For this report, 15 films with (010) faces were studied. Their surface energy, work function and density of states near the Fermi level, as calculated with PBEsol in the unnamed code, are shown in the table.

```json
[
  {"crystal": "PdSe2(010)", "crystal structure": "Pa-3", "film": "12.7 Å", "surface energy (J/m²)": 0.353, "work function (eV)": 4.901, "DOS within 0.2 eV of the Fermi level (states/eV per atom)": 0.459},
  {"crystal": "Pd2SiGe(010)", "crystal structure": "Pmc2_1", "film": "12.3 Å", "surface energy (J/m²)": 1.765, "work function (eV)": 4.374, "DOS within 0.2 eV of the Fermi level (states/eV per atom)": 0.422},
  {"crystal": "AgMo(010)", "crystal structure": "P2_1/m", "film": "8.2 Å", "surface energy (J/m²)": 2.027, "work function (eV)": 4.551, "DOS within 0.2 eV of the Fermi level (states/eV per atom)": 0.605},
  {"crystal": "Ta2WCN2(010)", "crystal structure": "Amm2", "film": "4.4 Å", "surface energy (J/m²)": 3.599, "work function (eV)": 4.095, "DOS within 0.2 eV of the Fermi level (states/eV per atom)": 0.894},
  {"crystal": "Li2Ga(010)", "crystal structure": "Cmcm", "film": "18.7 Å", "surface energy (J/m²)": 1.308, "work function (eV)": 3.666, "DOS within 0.2 eV of the Fermi level (states/eV per atom)": 0.354},
  {"crystal": "Al3CoRhRu(010)", "crystal structure": "Amm2", "film": "10.3 Å", "surface energy (J/m²)": 2.493, "work function (eV)": 4.837, "DOS within 0.2 eV of the Fermi level (states/eV per atom)": 0.531},
  {"crystal": "TaWSi4(010)", "crystal structure": "Cmmm", "film": "8.0 Å", "surface energy (J/m²)": 2.430, "work function (eV)": 4.296, "DOS within 0.2 eV of the Fermi level (states/eV per atom)": 0.392},
  {"crystal": "TaWMoP3(010)", "crystal structure": "Amm2", "film": "6.5 Å", "surface energy (J/m²)": 2.636, "work function (eV)": 4.550, "DOS within 0.2 eV of the Fermi level (states/eV per atom)": 0.739},
  {"crystal": "TaNb3Ru4(010)", "crystal structure": "Cmmm", "film": "11.9 Å", "surface energy (J/m²)": 3.166, "work function (eV)": 4.474, "DOS within 0.2 eV of the Fermi level (states/eV per atom)": 0.872},
  {"crystal": "TiNb2N3(010)", "crystal structure": "Cmcm", "film": "7.6 Å", "surface energy (J/m²)": 2.412, "work function (eV)": 3.804, "DOS within 0.2 eV of the Fermi level (states/eV per atom)": 0.467},
  {"crystal": "TiVSi4(010)", "crystal structure": "Amm2", "film": "6.9 Å", "surface energy (J/m²)": 2.020, "work function (eV)": 4.553, "DOS within 0.2 eV of the Fermi level (states/eV per atom)": 0.525},
  {"crystal": "TiTaAl4(010)", "crystal structure": "Amm2", "film": "3.9 Å", "surface energy (J/m²)": 2.007, "work function (eV)": 4.230, "DOS within 0.2 eV of the Fermi level (states/eV per atom)": 0.709},
  {"crystal": "CoCuSi2(010)", "crystal structure": "Pmc2_1", "film": "11.3 Å", "surface energy (J/m²)": 1.923, "work function (eV)": 4.071, "DOS within 0.2 eV of the Fermi level (states/eV per atom)": 0.502},
  {"crystal": "HfPtSi2(010)", "crystal structure": "Pmn2_1", "film": "5.7 Å", "surface energy (J/m²)": 1.744, "work function (eV)": 4.512, "DOS within 0.2 eV of the Fermi level (states/eV per atom)": 0.499},
  {"crystal": "HfTi2NbN4(010)", "crystal structure": "C2/m", "film": "7.6 Å", "surface energy (J/m²)": 2.938, "work function (eV)": 3.300, "DOS within 0.2 eV of the Fermi level (states/eV per atom)": 0.583}
]
```

Of the crystals in the table, Ta2WCN2(010) has the highest surface energy, at 3.599 J/m², and PdSe2(010) has the lowest surface energy, at 0.353 J/m². The density of states near the Fermi level and the surface energy seem to follow each other: in most cases, a crystal with a higher density of states near the Fermi level also has a higher surface energy.

CoCuSi2(010) departs from this tendency: its density of states near the Fermi level is higher than that of TaWSi4(010) (0.502 states/eV per atom against 0.392 states/eV per atom), yet its surface energy is lower (1.923 J/m² against 2.430 J/m²). With 0.459 states/eV per atom and 0.467 states/eV per atom, PdSe2(010) and TiNb2N3(010) are very close in density of states near the Fermi level. Their surface energy, however, is 0.353 J/m² for PdSe2(010) and 2.412 J/m² for TiNb2N3(010). The mean surface energy is 2.983 J/m² for the 3 crystals that contain nitrogen and 1.989 J/m² for the others.